### Films that contain aluminium: work function and density of states near the Fermi level

GPAW was used to calculate work function and density of states near the Fermi level at the r2SCAN level for 8 films that contain aluminium, and the table reports the values obtained. The geometries are those obtained from an earlier relaxation with PBEsol.

| crystal | crystal structure | film | work function (eV) | DOS within 0.2 eV of the Fermi level (states/eV per atom) |
|---|---|---|---|---|
| Al2NiRu(110) | P4/mmm | 12.6 Å | 4.853 | 0.44 |
| Ta2AlGa(110) | Pmmm | 11.6 Å | 4.680 | 0.47 |
| AlCu2Sn(10-10) | – | 7 Å, Al at the surface | 4.268 | 0.42 |
| Al2Pt(111) | antifluorite | 13.6 Å | 4.234 | 0.43 |
| AlCu(11-20) | WC type | 12.4 Å | 4.213 | 0.28 |
| TiAl3CuPt(010) | Amm2 | 5.5 Å | 4.189 | 0.53 |
| TaAl2Pt(010) | Pmc2_1 | 11.3 Å | 4.061 | 0.68 |
| Al2CS(11-20) | R3m | 8.5 Å | 4.028 | 0.23 |

The values of density of states near the Fermi level and work function in the table are not related in a clear way. The largest value of density of states near the Fermi level is found for TaAl2Pt(010), the smallest for Al2CS(11-20). The two values are 0.68 states/eV per atom and 0.23 states/eV per atom.